### Calculated density, shear modulus and Debye temperature, crystals that contain molybdenum

The density, shear modulus and Debye temperature given here for 12 crystals that contain molybdenum came from SevenNet-l3i5 calculations run in SevenNet. Mean atomic masses were taken from the formulas, not from the calculations.

```
crystal,structure,density (g/cm³),shear modulus (GPa),elastic Debye temperature (K),mean atomic mass (u)
Cr2MoN3,P-62c,7.5,146.3,708.7,40.3
CoIrMo,Imma,14.0,106.3,383.9,115.7
TaCo4Mo,F-43m,11.5,94.1,413.0,85.4
MoP2,Cmc2_1,5.9,61.7,440.4,52.6
ZrMoN2,P-6,7.5,57.0,406.3,53.8
NbCo6Mo,P-6m2,9.5,55.8,357.8,67.8
W2Mo5,C2/m,12.6,55.1,280.6,121.1
TaNb4Mo5,P4/mmm,10.1,44.1,274.5,103.2
CoMo3,Immm,9.8,42.8,288.1,86.7
TiMo3,P2/m,8.8,38.4,280.9,83.9
TiNiMo2Ge8,Pm,7.4,31.0,270.0,73.3
TiMo,Cmmm,7.4,29.1,265.2,71.9
```

Where the shear modulus was higher, the Debye temperature was mostly higher too. An example that did not follow was CoIrMo against MoP2. The shear modulus was 106.3 GPa for CoIrMo and 61.7 GPa for MoP2, yet the Debye temperature of CoIrMo (383.9 K) was lower than that of MoP2 (440.4 K). At the two ends of the range of shear modulus stood Cr2MoN3 with 146.3 GPa and TiMo with 29.1 GPa. The mean shear modulus was 32.8 GPa for the 3 crystals that contain titanium and 73.7 GPa for the rest.